This table gives Poisson's ratio, volume per atom and transverse speed of sound for 9 crystals that contain calcium. The values are not measured. They were calculated with PET-OMat-S, using UPET.

```
crystal      structure  Poisson's ratio  volume per atom (Å³)  transverse speed of sound (km/s)
CaZn2CdO4         Amm2           0.3968                  15.5                             2.110
CaTl         CsCl type           0.3387                  29.8                             1.231
BaCaMo2O8          I-4           0.3317                  15.5                             2.282
CaPd2      cubic Laves           0.3252                  19.3                             2.221
CaAg3Pt2        P6/mmm           0.3173                  19.9                             1.979
CaTa2O6       P4_2/mnm           0.3056                  12.9                             3.294
CaMg3H8           Immm           0.2976                  11.5                             3.753
Ca2PBr            R-3m           0.2443                  27.5                             2.679
Ca4As2O         I4/mmm           0.2090                  23.1                             3.502
```

Among these crystals, the Poisson's ratio ranges from 0.2090 for Ca4As2O to 0.3968 for CaZn2CdO4. The table shows a tendency for the Poisson's ratio to decrease as the transverse speed of sound increases. Some crystals do not fit this tendency. The tendency does not hold for BaCaMo2O8 and CaAg3Pt2. For BaCaMo2O8, the transverse speed of sound is 2.282 km/s and the Poisson's ratio is 0.3317. For CaAg3Pt2, they are 1.979 km/s and 0.3173. So BaCaMo2O8 has the higher transverse speed of sound but the higher Poisson's ratio.